The table lists the maximum zone-centre phonon frequency without LO shift, mean nearest-neighbour distance, density and minimum optical phonon frequency of 8 crystals that contain gold, calculated with PET-OMat-S in UPET.

| crystal | structure | max. phonon at Γ, no LO shift (cm⁻¹) | mean nearest-neighbour distance (Å) | density (g/cm³) | min. optical phonon at Γ (cm⁻¹) |
|---|---|---|---|---|---|
| CuAu2Br2Cl | P3m1 | 161.86 | 2.7258 | 8.31 | -80.04 |
| Au3Si | Fm-3m | 116.70 | 2.8312 | 14.71 | -53.86 |
| In2Cu2AgAu | P-6m2 | 171.56 | 2.6983 | 10.18 | -47.85 |
| Li3Au5 | P3m1 | 393.79 | 2.7364 | 12.24 | 16.69 |
| SrAuAs | P6_3/mmc | 150.27 | 2.8711 | 7.80 | 48.02 |
| YTlAu2 | Heusler | 92.00 | 3.0754 | 12.74 | 56.92 |
| AlGa2AuP4 | Pm | 419.41 | 2.3779 | 4.79 | 61.21 |
| Co3AuSn4 | C2/m | 219.75 | 2.5899 | 9.50 | 63.82 |

The data show a general trend of mean nearest-neighbour distance falling with increasing maximum zone-centre phonon frequency without LO shift. For Li3Au5 and In2Cu2AgAu the trend does not hold: Li3Au5 has the higher maximum zone-centre phonon frequency without LO shift (393.79 cm⁻¹, 171.56 cm⁻¹ for In2Cu2AgAu), and its mean nearest-neighbour distance of 2.7364 Å is larger than the 2.6983 Å of In2Cu2AgAu. The mean nearest-neighbour distance of YTlAu2, 3.0754 Å, is the maximum of the set. The minimum, 2.3779 Å, belongs to AlGa2AuP4. Negative entries in the phonon table denote imaginary frequencies, which indicate that the structure is not stable in this form.